Here we compare minimum direct gaps for 9 crystals with the wurtzite structure. The values come from calculations with GLLB-SC, run in GPAW. The geometry was not relaxed here. That step used LDA beforehand. Unlike the other values, the mean atomic mass is not computed. It is read off the formula.

<table>
<tr><th>crystal</th><th>mean atomic mass (u)</th><th>minimum direct gap (eV)</th></tr>
<tr><td>AlN</td><td>20.5</td><td>6.80</td></tr>
<tr><td>GaAs</td><td>72.3</td><td>1.16</td></tr>
<tr><td>SnC</td><td>65.4</td><td>1.62</td></tr>
<tr><td>BN</td><td>12.4</td><td>10.94</td></tr>
<tr><td>GaN</td><td>41.9</td><td>3.44</td></tr>
<tr><td>SiC</td><td>20.0</td><td>5.54</td></tr>
<tr><td>ZnS</td><td>48.7</td><td>4.07</td></tr>
<tr><td>ZnO</td><td>40.7</td><td>2.39</td></tr>
<tr><td>AlP</td><td>29.0</td><td>3.96</td></tr>
</table>

There is a tendency here. Crystals with a larger minimum direct gap mostly show a lower mean atomic mass. One exception is ZnS compared with ZnO. The minimum direct gap of ZnS is larger (4.07 eV against 2.39 eV). Its mean atomic mass, 48.7 u, is still higher than the 40.7 u of ZnO.